Each row gives the calculated outward shift of the neighbours, maximum shift of a host atom and defect formation energy for one of 9 copper vacancies. The calculations used PET-OMAD-S, run in UPET.

| crystal | crystal structure | defect | mean outward shift of neighbours (Å) | max. shift of a host atom (Å) | defect formation energy (eV) |
|---|---|---|---|---|---|
| CuPd7 | Fm-3m | Cu vacancy, cell of 31 atoms | -0.013 | 0.01 | 1.26 |
| ZrCu5 | F-43m | Cu vacancy (16-fold site), cell of 23 atoms | 0.005 | 0.02 | 1.60 |
| Mg3CdCu8 | P-4m2 | Cu vacancy (site 1 of 2), cell of 23 atoms | -0.032 | 0.05 | 1.09 |
| Al6CuPt2 | P-3m1 | Cu vacancy, cell of 35 atoms | -0.015 | 0.07 | 1.48 |
| Ga4InCu3O8 | Pmm2 | Cu vacancy (site 1 of 3), cell of 31 atoms | 0.070 | 0.07 | 0.94 |
| Cu2Sb | P4/nmm | Cu vacancy (9-fold site), cell of 23 atoms | -0.036 | 0.08 | 0.16 |
| GaCuS2 | Pmn2_1 | Cu vacancy, cell of 31 atoms | -0.083 | 0.12 | 0.56 |
| LiIn2CuSe4 | I-4 | Cu vacancy, cell of 31 atoms | -0.119 | 0.13 | 0.67 |
| ZrCuSi2 | P4/nmm | Cu vacancy, cell of 31 atoms | -0.054 | 0.17 | 1.30 |

Of all entries, the Cu vacancy in Ga4InCu3O8 has the largest outward shift of the neighbours, at 0.070 Å. The Cu vacancy in LiIn2CuSe4 has the smallest, at -0.119 Å. Where the maximum shift of a host atom is larger, the outward shift of the neighbours is mostly smaller. The Cu vacancy in Ga4InCu3O8 and the Cu vacancy in CuPd7 depart from this. The Cu vacancy in Ga4InCu3O8 has the larger maximum shift of a host atom (0.07 Å against 0.01 Å), yet its outward shift of the neighbours is larger (0.070 Å against -0.013 Å). The defects are neutral. Their energies refer to atoms exchanged with the pure elements.